### Crystals of space group R-3: maximum lasting d-shell moment, maximum instantaneous d-shell moment and band gap from calculations

What you see in the table are the maximum lasting d-shell moment, maximum instantaneous d-shell moment and band gap of 15 crystals of space group R-3, calculated with PBEsol+DMFT using w2dynamics 1.1.5 on the bands of Quantum ESPRESSO 7.5. One thing to keep in mind is that the structures were relaxed with r2SCAN before these calculations were done. The calculations assume a paramagnet at 600 K.

| crystal | max. lasting moment of a d shell (μB) | max. instantaneous moment of a d shell (μB) | band gap (eV) |
|---|---|---|---|
| NiMoO3 | 1.727 | 1.838 | 0.0 |
| Ni5AuSn6 | 0.071 | 0.975 | 0.0 |
| PdPt3Se8 | 0.065 | 0.876 | 0.0 |
| MgTiSe3 | 0.016 | 1.440 | 0.5 |
| La2MnGaO6 | 3.839 | 3.925 | 0.5 |
| Mn3MoO6 | 4.800 | 4.821 | 2.2 |
| CoPtF6 | 2.895 | 2.917 | 2.5 |
| MoBiF6 | 2.876 | 2.969 | 2.7 |
| Mn3WO6 | 4.825 | 4.843 | 2.8 |
| TiNiO3 | 1.845 | 1.892 | 3.2 |
| ZrNiO3 | 1.877 | 1.914 | 4.2 |
| CuGeO3 | 0.930 | 0.968 | 4.4 |
| ZrPdF6 | 1.850 | 1.888 | 4.5 |
| MgTiO3 | 0.000 | 1.169 | 4.8 |
| CaTiO3 | 0.000 | 1.164 | 4.9 |

Of all the crystals here, Mn3WO6 has the largest maximum instantaneous d-shell moment, at 4.843 μB, and PdPt3Se8 has the smallest, at 0.876 μB. As a rough pattern, crystals with a larger maximum instantaneous d-shell moment also tend to have a larger maximum lasting d-shell moment, though not every pair follows it. Not every pair fits. For MgTiSe3 the maximum instantaneous d-shell moment is 1.440 μB and for CuGeO3 it is 0.968 μB, so MgTiSe3 is ahead there. Its maximum lasting d-shell moment, however, is smaller: 0.016 μB for MgTiSe3, 0.930 μB for CuGeO3. The same thing happens with MgTiO3 and PdPt3Se8. MgTiO3 has a larger maximum instantaneous d-shell moment than PdPt3Se8 (1.169 μB versus 0.876 μB), and still its maximum lasting d-shell moment is smaller, 0.000 μB compared with 0.065 μB. A quick split helps here: the 3 crystals that contain manganese come to 4.530 μB in mean maximum instantaneous d-shell moment, the others to 1.667 μB.